## Calculated net spin moment per atom and formation energy of crystals of space group Fm-3m

We look at the net spin moment per atom and formation energy of 13 crystals of space group Fm-3m. The numbers are calculated, not measured. The method is PBEsol, and the program is VASP.

\begin{tabular}{lrr}
\hline
crystal & net moment per atom (μB) & formation energy (eV/atom) \\
\hline
La2TiNiO6 & 0.2 & -2.8954 \\
KNa2CrF6 & 0.3 & -2.6134 \\
Ba2MgReO6 & 0.1 & -2.5705 \\
Ca2MgOsO6 & 0.1 & -2.2274 \\
KNa2CoF6 & 0.4 & -2.2228 \\
Cs3ErBr6 & 0.3 & -1.8883 \\
BaSrRu2O6 & 0.3 & -1.8848 \\
La2AlFeSe6 & 0.2 & -0.9851 \\
Eu3Ga & 5.5 & -0.2259 \\
Ni7Cu & 0.5 & 0.0150 \\
MnCo6Pt & 1.5 & 0.0446 \\
Zr3V & 0.5 & 0.1842 \\
LaGdC12 & 0.5 & 1.8845 \\
\hline
\end{tabular}

A larger net spin moment per atom usually means a higher formation energy in this table. The link is a tendency, not an exact one. KNa2CoF6 and La2AlFeSe6 do not fit the tendency. KNa2CoF6 has a larger net spin moment per atom (0.4 μB, against 0.2 μB for La2AlFeSe6). Its formation energy is lower all the same (−2.2228 eV/atom, against −0.9851 eV/atom).

Eu3Ga and Zr3V give another counterexample. Here Eu3Ga has a larger net spin moment per atom than Zr3V, at 5.5 μB versus 0.5 μB. But the formation energy of Eu3Ga is lower, at −0.2259 eV/atom versus 0.1842 eV/atom. The range of the formation energy runs from −2.8954 eV/atom for La2TiNiO6 to 1.8845 eV/atom for LaGdC12.